### A table of minimum optical phonon frequency and effective electron mass for crystals that contain zirconium

Each row of the table below is one of 17 crystals that contain zirconium. The columns give the minimum optical phonon frequency and effective electron mass, which we calculated with PBEsol in the unnamed plane-wave code.

| crystal | min. optical phonon at Γ (cm⁻¹) | electron mass (mₑ) |
|---|---|---|
| ZrHfGe2O8 (I-4) | 148 | 0.830 |
| ZrHf3O8 (P-42m) | 80 | 0.843 |
| ZrSnO3 (R3m) | 138 | 0.410 |
| ZrTi2Pb3O9 (P4/mmm) | -204 | 0.718 |
| BaSrZrTiO6 (Pmmm) | -277 | 0.586 |
| Mg2ZrTiO6 (P4/mmm) | -302 | 0.274 |
| ZrAl2PbO6 (P4/mmm) | -250 | 0.683 |
| Zr4HfO10 (R-3m) | 78 | 0.819 |
| Ca2ZrGeO6 (Amm2) | 57 | 0.424 |
| ZrGeO4 (C2/m) | 87 | 0.581 |
| CaZrO3 (cubic perovskite) | -179 | 0.503 |
| ZrGeO4 (Cmmm) | 124 | 0.368 |
| NaZr2BiO6 (R3) | 114 | 0.663 |
| ZrTiO4 (P2/c) | 107 | 0.678 |
| BaZr2PbO6 (P4/mmm) | -98 | 0.907 |
| BaSrZrSnO6 (P4_2/m) | -54 | 0.492 |
| ZrO2 (Pnma) | 113 | 1.041 |

Sorting the crystals by minimum optical phonon frequency did not put the effective electron mass in any clear order. The largest effective electron mass in the table belonged to ZrO2, with 1.041 mₑ, and the smallest to Mg2ZrTiO6, with 0.274 mₑ. As a reminder for beginners, the negative entries in the phonon table were not real negative frequencies. They marked imaginary frequencies, and these told us that the structure was unstable in this form.